Crystals of space group P3m1: c-axis product of resistivity and mean free path and density

Listed below are 15 crystals of space group P3m1 together with their c-axis product of resistivity and mean free path and density. All values were calculated with PBEsol using the unnamed code.

| crystal | c-axis product of resistivity and mean free path (×10⁻¹⁶ Ω m²) | density (g/cm³) |
|---|---|---|
| Ga2SbAsN2 | 631.560 | 5.90 |
| AgAuPdSn2 | 20.485 | 10.72 |
| WMoGe | 19.606 | 12.66 |
| NbVB | 13.772 | 6.70 |
| InAg2Au | 13.099 | 12.08 |
| HfNbWC3 | 12.692 | 12.28 |
| Cu2AgRu | 12.393 | 10.45 |
| Ti2Ta2CN | 11.934 | 10.35 |
| AgPt2Ru | 11.256 | 16.57 |
| TaAlN2 | 11.200 | 8.32 |
| Ti2VCN2 | 9.713 | 5.65 |
| Al2CuRh | 9.142 | 6.58 |
| TiTaC | 8.008 | 10.15 |
| RhRu | 7.464 | 12.60 |
| AlWAsC | 4.859 | 7.82 |

When the density and the c-axis product of resistivity and mean free path are compared across the table, no consistent relation is found.